## Table of mean nearest-neighbour distance and surface energy for films with (110) faces

We calculate the mean nearest-neighbour distance and surface energy of 7 films with (110) faces with PET-MAD-S 1.6+D3(BJ), using UPET 0.3.1, and collect the results in the table below.

| crystal | crystal structure | film | mean nearest-neighbour distance (Å) | surface energy (J/m²) |
|---|---|---|---|---|
| CdS(110) | zinc blende | 16.8 Å | 2.4974 | 0.6 |
| KF(110) | rock salt | 16.9 Å | 2.6071 | 0.6 |
| GaAgSe2(110) | I-42d | 8.6 Å | 2.4224 | 0.5 |
| ZnTe(110) | zinc blende | 19.7 Å | 2.6094 | 0.5 |
| GaP(110) | zinc blende | 7.7 Å | 2.3245 | 1.0 |
| Ba2CaMoO6(110) | Fm-3m | 9.0 Å | 2.1120 | 1.3 |
| RbK2Cl3(110) | I4/mmm | 6.3 Å | 3.1101 | 0.2 |

RbK2Cl3(110) has the largest mean nearest-neighbour distance in the table, 3.1101 Å, and Ba2CaMoO6(110) has the smallest, 2.1120 Å. The mean nearest-neighbour distance and the surface energy mostly move in opposite directions: where the mean nearest-neighbour distance is larger, the surface energy is usually lower. KF(110) and GaAgSe2(110) go against the tendency. The mean nearest-neighbour distance of KF(110) is larger (2.6071 Å, compared with 2.4224 Å), and still its surface energy is higher: 0.6 J/m² compared with 0.5 J/m².